**Table of band gap, effective hole mass and effective electron mass for crystals that contain calcium**

I used VASP with HSE06 to calculate the band gap, effective hole mass and effective electron mass of 9 crystals that contain calcium, and the table lists the results. I took the structures from an earlier relaxation with r2SCAN. Unlike the other columns, the mean atomic mass was not calculated but derived from the formula of each crystal.

```
crystal,band gap (eV),mean atomic mass (u),hole mass (mₑ),electron mass (mₑ)
Ca3SiO (Imma),0.629,32.9,0.129,0.11
Sr2Ca2BiSbO (I4mm),1.410,86.0,0.259,0.21
Ca6Si2SO (C2/m),1.170,34.5,0.249,0.25
SrCa2Te3 (P-3m1),2.366,91.8,0.338,0.34
SrCa2Se3 (P-3m1),3.027,67.4,0.416,0.38
SrCa2S3 (P-3m1),3.406,44.0,0.507,0.40
Ca3HfTiO7 (I4mm),3.251,38.2,1.315,0.67
CaCdC2O6 (R-3),5.546,27.3,2.008,0.83
CaZnC2O6 (R-3),6.160,22.5,2.279,0.97
```

CaZnC2O6 has the largest effective hole mass in the table, at 2.279 mₑ, while Ca3SiO has the smallest, at 0.129 mₑ. A larger effective hole mass usually goes together with a larger band gap in this table. The tendency does not hold for Ca3HfTiO7 and SrCa2S3. The effective hole mass is 1.315 mₑ for Ca3HfTiO7 and 0.507 mₑ for SrCa2S3, so it is larger for Ca3HfTiO7, whereas the band gap of Ca3HfTiO7 (3.251 eV) is smaller than that of SrCa2S3 (3.406 eV).